## Calculated effective electron mass and formation energy of crystals of space group Cm

The effective electron mass and formation energy given here for 15 crystals of space group Cm were obtained by calculation, with r2SCAN as the method and the unnamed code as the code.

```
crystal         electron mass (mₑ)  formation energy (eV/atom)
AlIn6As7                     0.028                      -0.420
Al5Ga6InSb9As3               0.091                      -0.299
AlGaIn4N6                    0.102                      -0.402
Al2InB3SbAs5                 0.126                      -0.008
Zn3Al3SbAs2Se3               0.144                      -0.667
Mg2ZnHgTe3S                  0.155                      -0.795
Mg3Zn2HgSe2S4                0.213                      -1.134
Ag10P2S8ICl3                 0.244                      -0.389
SiGeSnN4                     0.276                      -0.186
Mg4TeS3                      0.284                      -1.470
Mg2SiGeSn2O10                0.339                      -2.200
K2Na2H4Se3S                  0.357                      -0.767
K2Na2H4SeS3                  0.371                      -0.821
Al2SiGeO7                    0.459                      -2.770
Al4Si2GeSnO14                0.474                      -2.753
```

Of the crystals in the table, Al2InB3SbAs5 has the highest formation energy, at -0.008 eV/atom, and Al2SiGeO7 the lowest formation energy, at -2.770 eV/atom. The two properties tend to move in opposite directions: where the effective electron mass is larger, the formation energy is usually lower.

Not every pair fits the tendency. The effective electron mass of SiGeSnN4 (0.276 mₑ) is larger than that of AlIn6As7 (0.028 mₑ), but the formation energy of SiGeSnN4, -0.186 eV/atom, is higher than the -0.420 eV/atom found for AlIn6As7. The tendency is broken by Ag10P2S8ICl3 and Zn3Al3SbAs2Se3 as well, since Ag10P2S8ICl3 has the larger effective electron mass (0.244 mₑ against 0.144 mₑ) while its formation energy, -0.389 eV/atom, is higher than the -0.667 eV/atom of Zn3Al3SbAs2Se3. If the crystals that contain oxygen are taken separately, their 3 values of formation energy average -2.574 eV/atom, whereas the others average -0.613 eV/atom.